### Computed values for crystals of two elements: volume per atom and density of states near the Fermi level

Calculations with PBEsol in Quantum ESPRESSO 7.5 gave the volume per atom and density of states near the Fermi level of 12 crystals of two elements. The table below shows the results.

<table>
<tr><th>crystal</th><th>volume per atom (Å³)</th><th>DOS within 0.2 eV of the Fermi level (states/eV per atom)</th></tr>
<tr><td>Mo2C (P-31m)</td><td>12.2</td><td>0.64</td></tr>
<tr><td>Ge4C (Imma)</td><td>18.4</td><td>0.18</td></tr>
<tr><td>Si4C (Imma)</td><td>16.3</td><td>0.14</td></tr>
<tr><td>Ga3Au (Fm-3m)</td><td>17.5</td><td>0.32</td></tr>
<tr><td>MnCo2 (CdI2 type)</td><td>10.0</td><td>1.53</td></tr>
<tr><td>Nb2N (CdI2 type)</td><td>13.4</td><td>0.37</td></tr>
<tr><td>TiW (P2_1/m)</td><td>15.7</td><td>1.18</td></tr>
<tr><td>Hf2Ni (antifluorite)</td><td>19.2</td><td>1.54</td></tr>
<tr><td>HgS (P3_121)</td><td>20.5</td><td>0.32</td></tr>
<tr><td>CuPt2 (CdI2 type)</td><td>13.9</td><td>0.99</td></tr>
<tr><td>SnS (P4_2/mmc)</td><td>25.6</td><td>0.50</td></tr>
<tr><td>Nb7V (I4/mmm)</td><td>17.0</td><td>1.54</td></tr>
</table>

The volume per atom of SnS is 25.6 Å³. This is the largest value in the table. The volume per atom of MnCo2 is the smallest, at 10.0 Å³. The volume per atom does not follow the density of states near the Fermi level in any clear way here. With a density of states near the Fermi level of 1.53 states/eV per atom, MnCo2 is close to Hf2Ni at 1.54 states/eV per atom. Yet the volume per atom of MnCo2 is 10.0 Å³, against 19.2 Å³ for Hf2Ni.